The table below lists the minimum direct gap and electron affinity of 20 films with (110) faces, all calculated with PBEsol in VASP.

| crystal | crystal structure | film | minimum direct gap (eV) | electron affinity (eV) |
|---|---|---|---|---|
| Ga3AsP2(110) | Cmc2_1 | 3.8 Å | 2.081 | 3.665 |
| AlIn2N3(110) | – | 11 Å, Al at the surface | 0.503 | 4.973 |
| HfTiSe4(110) | I4_1/amd | 9.3 Å | 0.775 | 5.194 |
| BaSrO2(110) | P4/mmm | 5.4 Å | 1.724 | 1.141 |
| HfSnS4(110) | Imma | 10.2 Å | 1.138 | 5.095 |
| CsF(110) | rock salt | 12.8 Å | 4.431 | 0.725 |
| ZnGeP2(110) | I-42d | 5.8 Å | 0.344 | 5.231 |
| Li3ICl2(110) | I4/mmm | 5.5 Å | 5.177 | 1.615 |
| Cd3TeSe2(110) | Cmc2_1 | 8.7 Å | 1.524 | 4.140 |
| NaC(110) | I4_1/acd | 7.1 Å | 3.337 | 1.624 |
| KNaSe(110) | half-Heusler | 5.2 Å | 2.060 | 1.686 |
| CsKS(110) | half-Heusler | 5.5 Å | 1.831 | 1.256 |
| Rb2SiF6(110) | Fm-3m | 11.9 Å | 6.727 | 1.364 |
| Al2GaN3(110) | – | 9 Å, Ga at the surface | 0.367 | 4.229 |
| CsBr(110) | CsCl type | 18.0 Å | 3.979 | 1.254 |
| Mg3BN3(110) | P4/mmm | 6.5 Å | 1.045 | 3.354 |
| Sc2GaInN4(110) | P4/mmm | 9.0 Å | 0.350 | 3.815 |
| AlN(110) | rock salt | 5.7 Å | 0.802 | 3.853 |
| CdTe(110) | zinc blende | 20.6 Å | 1.031 | 4.200 |
| AlAs(110) | zinc blende | 6.1 Å | 0.522 | 5.155 |

The electron affinity is largest for ZnGeP2(110), at 5.231 eV, and smallest for CsF(110), at 0.725 eV. There is a general tendency for the minimum direct gap to be smaller where the electron affinity is larger, with some exceptions. This does not hold for HfSnS4(110) and Sc2GaInN4(110): the electron affinity of HfSnS4(110) is larger (5.095 eV compared with 3.815 eV), but its minimum direct gap is larger, 1.138 eV against 0.350 eV. Averaged over the 3 entries that contain caesium, the electron affinity is 1.078 eV, while the remaining crystals average 3.549 eV.